Calculated formation energies of crystals of space group Imm2 that contain antimony

For 15 crystals of space group Imm2 that contain antimony, the formation energies were calculated with LDA using SIESTA 5.4.2, and the results are collected in the following table. The column for the mean atomic mass requires no calculation, as its values are determined by the chemical formula alone.

```
crystal        formation energy (eV/atom)  mean atomic mass (u)
Sb2CO5                              -1.39                  41.9
Ga2Sb3AsN4                          -0.07                  63.6
Al3B5Sb8                             0.60                  69.3
Ga5Sb3P2                            -0.19                  77.6
Ga4InSb3P2                          -0.16                  82.1
Ga3In2Sb3P2                         -0.16                  86.6
Al2In6Sb2As5P                       -0.23                  87.0
AlIn4Sb3P2                          -0.13                  91.3
Al2In3Sb3As2                        -0.17                  91.4
AlGaInSb3                           -0.12                  96.1
Ga2InSb3                            -0.10                 103.3
BaSr3BiSb                           -0.93                 121.8
GaIn2BiSb2                          -0.03                 125.3
Ba2Sr2BiSb                          -0.94                 130.1
Ba3SrBiSb                           -0.96                 138.4
```

Of the crystals listed, Al3B5Sb8 has the highest formation energy (0.60 eV/atom), while the lowest formation energy belongs to Sb2CO5 (-1.39 eV/atom). No clear relation between the formation energy and the mean atomic mass is apparent in this table.